Here I have collected distance to the site's neighbours and change in volume per atom for 20 point defects in crystals that contain antimony. All values were calculated with r2SCAN, using VASP 6.6.1.

| crystal | crystal structure | defect | mean distance to neighbours (Å) | change in volume (%) |
|---|---|---|---|---|
| InSb | wurtzite | Te-doped, cell of 36 atoms | 2.9608 | 1.289 |
| Al2GaIn2Sb5 | Imm2 | Sn-doped, cell of 30 atoms | 2.8704 | 1.092 |
| Cu2Sb | P4/nmm | Bi-doped, cell of 24 atoms | 2.8277 | 1.081 |
| Al3In2Sb2As3 | R3m | Te-doped, cell of 30 atoms | 2.8273 | 0.977 |
| In4Sb3As | P-43m | 6.25% Sn | 2.8181 | 0.887 |
| InBSb2 | P-4m2 | Sn-doped, cell of 32 atoms | 2.8028 | 0.582 |
| AlGa3Sb4 | P-43m | Ge-doped, cell of 32 atoms | 2.7193 | 0.964 |
| Al2InSbAs2 | P3m1 | 25% Se | 2.6759 | -1.271 |
| SrCu2Sb2 | P4/nmm | 25% Cd | 2.6734 | 0.107 |
| Ga6SbAs5 | P3m1 | In-doped, cell of 36 atoms | 2.6165 | 1.395 |
| AuSb2 | Pa-3 | P-doped, cell of 24 atoms | 2.6042 | -1.902 |
| AlIn3Sb2As2 | C2 | 25% Si | 2.5654 | -2.978 |
| LiZnSb | half-Heusler | Si-doped, cell of 24 atoms | 2.5629 | -3.055 |
| Zr3Ni3Sb4 | I-43d | 6.25% Sn | 2.5475 | 0.115 |
| AlIn3SbAsP2 | Pm | 8.33% Zn | 2.4931 | -1.976 |
| Al3SbAsP | P3m1 | 16.7% Si | 2.4757 | -0.224 |
| NiSbS | P2_13 | Ge-doped, cell of 24 atoms | 2.4529 | -1.802 |
| Ga4In2SbAs5 | P3m1 | 6.67% Si | 2.4137 | -0.784 |
| Al3SbAs2 | P3m1 | P-doped, cell of 24 atoms | 2.3947 | -3.174 |
| Sb3AsSe3 | R3m | S-doped, cell of 28 atoms | 2.3287 | -1.321 |

The distance to the site's neighbours is largest for Te-doped InSb, with 2.9608 Å, and smallest for S-doped Sb3AsSe3, with 2.3287 Å. There is a tendency for change in volume per atom and distance to the site's neighbours to go up together, with some exceptions. Compare Ga4In2SbAs5 with 6.67% Si and AlIn3Sb2As2 with 25% Si: change in volume per atom -0.784 % and -2.978 %, distance to the site's neighbours 2.4137 Å and 2.5654 Å. Here the crystal with the larger change in volume per atom has the smaller distance to the site's neighbours, against the trend. In-doped Ga6SbAs5 likewise does not follow the pattern when set beside In4Sb3As with 6.25% Sn. With 1.395 % against 0.887 %, its change in volume per atom is larger, while its distance to the site's neighbours is smaller: 2.6165 Å for In-doped Ga6SbAs5 and 2.8181 Å for In4Sb3As with 6.25% Sn.